# Crystals of space group Fm-3m, calculated band gaps

For 14 crystals of space group Fm-3m, the band gaps below were calculated with SCAN using VASP 6.6.1. Geometries come from a prior relaxation with r2SCAN. The mean atomic mass is taken from the formula, not from any calculation.

```
crystal    mean atomic mass (u)  band gap (eV)
Rb2KAsF6                   39.9           4.96
Tl2SeBr6                  107.5           1.86
Rb3SbBr6                   85.8           3.10
Cs2LiLaI6                 117.3           3.57
Rb2SeBr6                   81.0           1.95
CoPt7                     178.1           0.00
Cs2PtBr6                  104.5           1.66
K2TaI6                    113.4           0.00
Cs2SeBr6                   91.6           2.09
Cd7Ag                     111.8           0.00
Cs2MoBr6                   93.5           0.00
Rb2CoF6                    38.2           0.90
Co7Pt                      76.0           0.00
Sr2TiFeO6                  37.5           0.00
```

Of the crystals, 4 contain rubidium. Their mean band gap is 2.73 eV, against 0.92 eV for the rest. Knowing the band gap says little here about the mean atomic mass.